### Log entry, films with (100) faces: band gap and electron affinity

Below are calculated band gap and electron affinity for 8 films with (100) faces. The method throughout is PBEsol, and the code is GPAW with local orbitals. The atomic positions and cell shapes used here were obtained earlier with r2SCAN.

\begin{tabular}{lrrrr}
\hline
crystal & crystal structure & film & band gap (eV) & electron affinity (eV) \\
\hline
Cd2SeS(100) & Pmn2\_1 & 6.3 Å & 1.638 & 4.16 \\
Sc2GeTe4(100) & I-4m2 & 5.8 Å & 0.835 & 4.21 \\
Cd3SeS2(100) & Imm2 & 8.4 Å & 1.568 & 4.40 \\
SiO2(100) & I4\_1/amd & 3.5 Å & 5.223 & 2.64 \\
ScTaO4(100) & I-4m2 & 5.9 Å & 2.075 & 4.33 \\
In3As2P(100) & I-4m2 & 8.5 Å & 0.996 & 3.94 \\
SiGe(100) & Ama2 & 3.9 Å, H-capped & 2.138 & 2.74 \\
ZrHfS4(100) & I-4m2 & 10.1 Å & 0.801 & 5.29 \\
\hline
\end{tabular}

If you sort by electron affinity, you will see the band gap fall as the electron affinity rises for most of the crystals, though not for every one. For ScTaO4(100) and In3As2P(100) the rule breaks down. The electron affinity is 4.33 eV for ScTaO4(100) and 3.94 eV for In3As2P(100), while the band gap is 2.075 eV for ScTaO4(100) and 0.996 eV for In3As2P(100), so the band gap of ScTaO4(100) is larger. The largest band gap belongs to SiO2(100), with 5.223 eV, and the smallest band gap to ZrHfS4(100), with 0.801 eV.